Table of outward shift of the neighbours and defect formation energy for magnesium vacancies

The table below holds the outward shift of the neighbours and defect formation energy of 11 magnesium vacancies. All values were calculated with PBE in the unnamed code.

```
crystal     crystal structure                                      defect  mean outward shift of neighbours (Å)  defect formation energy (eV)
MgZnO2                  P-4m2                Mg vacancy, cell of 31 atoms                                  0.23                           8.0
MgZn3O4                    Cm  Mg vacancy (site 1 of 2), cell of 31 atoms                                  0.20                           7.8
MgF2                   rutile                Mg vacancy, cell of 23 atoms                                  0.17                          12.6
Mg2TiO4                spinel                Mg vacancy, cell of 27 atoms                                  0.15                           8.6
MgCdSeS                  P3m1                Mg vacancy, cell of 35 atoms                                  0.04                           5.1
MgCdSe2                  P3m1                Mg vacancy, cell of 35 atoms                                 -0.03                           4.9
CaMgHf2P4              P4/mmm                Mg vacancy, cell of 31 atoms                                 -0.04                           3.4
Li2Mg                    Cmcm                Mg vacancy, cell of 35 atoms                                 -0.04                           0.5
MgNi3C                  Pm-3m                Mg vacancy, cell of 34 atoms                                 -0.07                           2.3
La4Mg3Zn                Im-3m                Mg vacancy, cell of 31 atoms                                 -0.08                           1.0
MgZn2CdTe4              P-4m2                Mg vacancy, cell of 31 atoms                                 -0.16                           3.4
```

Crystals with a higher defect formation energy tend to have a larger outward shift of the neighbours as well. An exception is the Mg vacancy in MgZn2CdTe4: its defect formation energy is higher than that of the Mg vacancy in Li2Mg (3.4 eV against 0.5 eV), yet its outward shift of the neighbours is smaller (-0.16 Å against -0.04 Å).